# Calculated distance to the site's neighbours and change in volume per atom of point defects in crystals that contain sulfur

Calculations with rev-vdW-DF2 in VASP provided the distance to the site's neighbours and change in volume per atom of 7 point defects in crystals that contain sulfur, which are summarized in the table below.

<table>
<tr><th>crystal</th><th>crystal structure</th><th>defect</th><th>mean distance to neighbours (Å)</th><th>change in volume (%)</th></tr>
<tr><td>Ge4S3O</td><td>Pm</td><td>25% In</td><td>2.5914</td><td>2.82</td></tr>
<tr><td>Hf2TeSeS2</td><td>Pm</td><td>In-doped, cell of 24 atoms</td><td>2.8058</td><td>1.65</td></tr>
<tr><td>TaWSeS3</td><td>P3m1</td><td>As-doped, cell of 24 atoms</td><td>2.5726</td><td>−0.14</td></tr>
<tr><td>TaWS4</td><td>P-6m2</td><td>Al-doped, cell of 24 atoms</td><td>2.4411</td><td>1.53</td></tr>
<tr><td>SnSeS</td><td>P3m1</td><td>20% In</td><td>2.7471</td><td>−1.22</td></tr>
<tr><td>Pd2Se3S</td><td>P2_1</td><td>Te-doped, cell of 24 atoms</td><td>2.6028</td><td>1.82</td></tr>
<tr><td>HfPtTe2S2</td><td>Pm</td><td>Se-doped, cell of 24 atoms</td><td>2.6220</td><td>0.93</td></tr>
</table>

Comparing the distance to the site's neighbours with the change in volume per atom across the table reveals no consistent pattern.